**Elastic constant C44, elastic constant C11 and mean nearest-neighbour distance for a set of crystals that contain beryllium**

For 12 crystals that contain beryllium we tabulate the elastic constant C44, elastic constant C11 and mean nearest-neighbour distance. These are computed results, obtained with MACE-MPA-0+D3(BJ) using MACE 0.3.16.

| crystal | structure | C44 (GPa) | C11 (GPa) | mean nearest-neighbour distance (Å) |
|---|---|---|---|---|
| Be2SiGeP4 | I-4 | 75 | 144.15 | 2.1705 |
| Mg3BeO4 | P3m1 | 47 | 126.42 | 1.8438 |
| ZnBe3Se3S | R3m | 38 | 157.23 | 2.1988 |
| ZnBe3Te3S | R3m | 32 | 109.81 | 2.3000 |
| BeSnAs2 | R3m | 24 | 121.38 | 2.3729 |
| Zn2Be3Cd2S7 | R3m | 22 | 118.41 | 2.2033 |
| Zn3Be2HgS6 | P3m1 | 22 | 117.74 | 2.2355 |
| Zn2Be3Cd2Se7 | R3m | 20 | 98.49 | 2.3320 |
| BeCdSeS | P3m1 | 19 | 95.18 | 2.2375 |
| Zn2Be3Cd2Te7 | R3m | 14 | 84.18 | 2.5363 |
| MgBeHg2S4 | P3m1 | 12 | 74.07 | 2.3440 |
| Be3Cd3Se5S | P3m1 | 2 | 89.03 | 2.3224 |

There is a tendency, rather than a strict rule, for a higher elastic constant C11 to accompany a higher elastic constant C44. The trend does not hold for Zn2Be3Cd2S7 and ZnBe3Te3S. Although the elastic constant C11 of Zn2Be3Cd2S7 is higher (118.41 GPa against 109.81 GPa), its elastic constant C44 of 22 GPa is lower than the 32 GPa of ZnBe3Te3S. The elastic constant C11 ranges from 74.07 GPa for MgBeHg2S4 up to 157.23 GPa for ZnBe3Se3S. Consider Zn2Be3Cd2S7 118.41 GPa, Zn2Be3Cd2Se7 98.49 GPa, Zn2Be3Cd2Te7 84.18 GPa. Here a single element moves down its group, and with each step the elastic constant C11 becomes smaller. The mean elastic constant C11 is 97.06 GPa among the 5 crystals that contain cadmium and 121.54 GPa among those that do not.